## Calculated minimum direct gaps of crystals of three elements

We calculated the minimum direct gaps of 18 crystals of three elements with SCAN. The calculations were run in GPAW. The results are in the table. Before these calculations, the structures had been relaxed with a different method, r2SCAN. The column with the mean atomic mass needs no calculation. The formula is enough to find it.

```json
[
  {"crystal": "Sc5AlN6", "structure": "P4/mmm", "mean atomic mass (u)": 28, "minimum direct gap (eV)": 0.46},
  {"crystal": "Na3InF6", "structure": "Fm-3m", "mean atomic mass (u)": 30, "minimum direct gap (eV)": 5.64},
  {"crystal": "ScCuF4", "structure": "R-3m", "mean atomic mass (u)": 31, "minimum direct gap (eV)": 1.06},
  {"crystal": "Mg3ZnS4", "structure": "P-43m", "mean atomic mass (u)": 33, "minimum direct gap (eV)": 3.55},
  {"crystal": "Cs2GeH6", "structure": "Fm-3m", "mean atomic mass (u)": 38, "minimum direct gap (eV)": 2.31},
  {"crystal": "LuAlO3", "structure": "Imma", "mean atomic mass (u)": 50, "minimum direct gap (eV)": 5.07},
  {"crystal": "NbCu3S4", "structure": "I-42m", "mean atomic mass (u)": 51, "minimum direct gap (eV)": 0.65},
  {"crystal": "NaSnN", "structure": "P6_3mc", "mean atomic mass (u)": 52, "minimum direct gap (eV)": 1.68},
  {"crystal": "Hf3SiO8", "structure": "Immm", "mean atomic mass (u)": 58, "minimum direct gap (eV)": 3.31},
  {"crystal": "HfSiC2", "structure": "P3m1", "mean atomic mass (u)": 58, "minimum direct gap (eV)": 1.53},
  {"crystal": "Y2In3N5", "structure": "Immm", "mean atomic mass (u)": 59, "minimum direct gap (eV)": 0.66},
  {"crystal": "Si2GeSn", "structure": "P-4m2", "mean atomic mass (u)": 62, "minimum direct gap (eV)": 0.49},
  {"crystal": "Hf2SnO6", "structure": "P-3m1", "mean atomic mass (u)": 64, "minimum direct gap (eV)": 3.64},
  {"crystal": "SiGe4Sn", "structure": "P2_1", "mean atomic mass (u)": 73, "minimum direct gap (eV)": 0.15},
  {"crystal": "TaBrO2", "structure": "P4/mmm", "mean atomic mass (u)": 73, "minimum direct gap (eV)": 2.47},
  {"crystal": "KSn2Br5", "structure": "I4/mcm", "mean atomic mass (u)": 85, "minimum direct gap (eV)": 2.77},
  {"crystal": "GeSnSe2", "structure": "Cmc2_1", "mean atomic mass (u)": 87, "minimum direct gap (eV)": 0.48},
  {"crystal": "NbRuBi", "structure": "half-Heusler", "mean atomic mass (u)": 134, "minimum direct gap (eV)": 1.75}
]
```

There is no clear trend between mean atomic mass and minimum direct gap in this set of crystals. Na3InF6 has the largest minimum direct gap in the table, at 5.64 eV. SiGe4Sn has the smallest minimum direct gap, at 0.15 eV.